**A table of longitudinal speed of sound, elastic constant C11, transverse speed of sound and Young's modulus for crystals that contain iron**

We calculated the longitudinal speed of sound, elastic constant C11, transverse speed of sound and Young's modulus of 7 crystals that contain iron with MACE-MPA-0, using MACE, and collect the results here.

\begin{tabular}{lrrrr}
\hline
crystal & longitudinal speed of sound (km/s) & C11 (GPa) & transverse speed of sound (km/s) & Young's modulus (GPa) \\
\hline
NaLiFe4O6 (P-3m1) & 6.495 & 228 & 3.2 & 122.24 \\
Ga4Fe (Im-3m) & 5.157 & 167 & 3.1 & 155.18 \\
FeRh (CsCl type) & 5.378 & 230 & 2.5 & 162.63 \\
FeAuPt2 (P4/mmm) & 4.135 & 263 & 2.0 & 187.33 \\
GaFe3N (Pm-3m) & 5.863 & 274 & 3.0 & 189.17 \\
FeNi3Pd2 (P4mm) & 5.388 & 291 & 2.8 & 197.62 \\
Fe2Co3Ni3 (P-4m2) & 5.877 & 242 & 3.2 & 224.96 \\
\hline
\end{tabular}

As a rule, the Young's modulus is higher where the elastic constant C11 is higher, with some exceptions. The trend does not hold for GaFe3N and Fe2Co3Ni3. With 274 GPa against 242 GPa, GaFe3N has the higher elastic constant C11, and still its Young's modulus, at 189.17 GPa, is lower than that of Fe2Co3Ni3, at 224.96 GPa. In this table, Fe2Co3Ni3 has the highest Young's modulus, at 224.96 GPa, and NaLiFe4O6 the lowest, at 122.24 GPa.